## The calculated change in volume per atom and distance to the site's neighbours of a set of point defects in crystals that contain arsenic

The table brings together 18 point defects in crystals that contain arsenic and their change in volume per atom and distance to the site's neighbours, every figure the result of a calculation with r2SCAN, run in VASP 6.6.1.

| crystal | crystal structure | defect | change in volume (%) | mean distance to neighbours (Å) |
|---|---|---|---|---|
| Al6SbAs4P | C222 | 25% Te | 4.1 | 2.74 |
| In4Sb3As | P-43m | 25% Sn | 3.0 | 2.85 |
| PtAs2 | Pa-3 | Pb-doped, cell of 24 atoms | 2.6 | 2.64 |
| AlGa2Sb2As | P3m1 | Sn-doped, cell of 24 atoms | 2.4 | 2.76 |
| AlGa5Sb2As4 | Cm | Ge-doped, cell of 24 atoms | 1.3 | 2.56 |
| In5As2P3 | Imm2 | Sn-doped, cell of 30 atoms | 1.1 | 2.63 |
| Ga2InAs2P | Imm2 | Si-doped, cell of 30 atoms | 0.5 | 2.45 |
| ThSc3As4 | Pm-3m | La-doped, cell of 32 atoms | 0.3 | 2.86 |
| Al3Ga3SbAs5 | P3m1 | 8.33% Si | 0.2 | 2.52 |
| B3As2P | Imm2 | Se-doped, cell of 30 atoms | 0.2 | 2.12 |
| V6SiAs | Pm-3 | Ge-doped, cell of 32 atoms | 0.2 | 2.64 |
| AlIn2As3 | I-4m2 | Si-doped, cell of 30 atoms | 0.1 | 2.51 |
| Ti4As3 | I-43d | Zn-doped, cell of 28 atoms | −0.2 | 2.70 |
| In3As2P | Imm2 | 6.67% Ge | −0.4 | 2.50 |
| AlGaAsN | R3m | S-doped, cell of 28 atoms | −0.4 | 2.35 |
| B3SbAs2 | P3m1 | Si-doped, cell of 24 atoms | −0.7 | 2.06 |
| Al3CuAs2Se2 | P-4m2 | P-doped, cell of 32 atoms | −0.7 | 2.38 |
| In3AsP2 | Cm | 8.33% Ru | −2.5 | 2.31 |

No crystal in the table has a distance to the site's neighbours above that of La-doped ThSc3As4, which comes to 2.86 Å, and none falls below that of Si-doped B3SbAs2, at 2.06 Å. A larger change in volume per atom tends to go with a larger distance to the site's neighbours in this table. The comparison of Si-doped Ga2InAs2P with Zn-doped Ti4As3 goes against the trend. With 0.5 % to −0.2 %, Si-doped Ga2InAs2P has the larger change in volume per atom, but with 2.45 Å to 2.70 Å, its distance to the site's neighbours is the smaller of the two. A further exception comes from Pb-doped PtAs2 and La-doped ThSc3As4. The change in volume per atom of Pb-doped PtAs2 is larger, 2.6 % compared with 0.3 %, but its distance to the site's neighbours of 2.64 Å is smaller than the 2.86 Å found for La-doped ThSc3As4.